Listed here are the ionisation energy, electron affinity and minimum direct gap of 9 films that contain nitrogen, as obtained from PBE+D3 calculations run in SIESTA 5.4.2. The calculations used structures that had first been relaxed with PBE.

```
crystal,crystal structure,film,ionisation energy (eV),electron affinity (eV),minimum direct gap (eV)
AlCuNCl(11-20),P3m1,8.1 Å,5.063,3.756,1.404
NaGeN(11-20),P6_3mc,7.8 Å,2.805,1.982,0.823
Mg2SiSnN4(100),I-4,4.7 Å,4.260,3.524,0.874
Al2InN3(11-20),P3m1,6.5 Å,5.265,3.985,1.280
GaAlN2(010),Cm,4.8 Å,5.363,3.785,1.578
AlN(11-20),wurtzite,7.8 Å,5.614,2.834,2.780
ZnGeN2(100),Pna2_1,11.0 Å,5.253,4.141,1.112
GaN(10-10),wurtzite,11.2 Å,5.538,4.017,1.595
Si3N4(0001),P6_3/m,7.3 Å,5.671,3.899,1.777
```

On the whole, a larger minimum direct gap goes together with a higher ionisation energy in this table. One exception is AlCuNCl(11-20). Its minimum direct gap is larger than that of Al2InN3(11-20) (1.404 eV against 1.280 eV), and still its ionisation energy, at 5.063 eV, is lower than that of Al2InN3(11-20), at 5.265 eV. The largest minimum direct gap in the table belongs to AlN(11-20), at 2.780 eV. The smallest belongs to NaGeN(11-20), at 0.823 eV.